Crystals of four elements: volume per atom and formation energy

The table below lists the volume per atom and formation energy of 6 crystals of four elements, calculated with vdW-DF-cx in SIESTA.

\begin{tabular}{lrrr}
\hline
crystal & structure & volume per atom (Å³) & formation energy (eV/atom) \\
\hline
InSb3Te4Se2 & Cm & 30.704 & -0.225 \\
Cu2SnPbS5 & P3m1 & 19.215 & -0.344 \\
Sc4ZnCdO8 & F-43m & 12.474 & -3.135 \\
NaLaPb2O6 & Amm2 & 15.531 & -1.735 \\
BaCdAsF & P4/nmm & 22.883 & -2.039 \\
ZrTiSi2O8 & Pmm2 & 15.742 & -3.082 \\
\hline
\end{tabular}

Of all entries, InSb3Te4Se2 has the largest volume per atom (30.704 Å³), while Sc4ZnCdO8 has the smallest (12.474 Å³). The formation energy and the volume per atom broadly follow each other in this table: where one is higher, the other is mostly larger. An example that does not fit is Cu2SnPbS5, whose formation energy (−0.344 eV/atom) is higher than that of BaCdAsF (−2.039 eV/atom), although its volume per atom (19.215 Å³) is smaller than that of BaCdAsF (22.883 Å³). If we take only the 3 crystals that contain oxygen, the mean volume per atom is 14.582 Å³, compared with 24.267 Å³ for the remaining ones.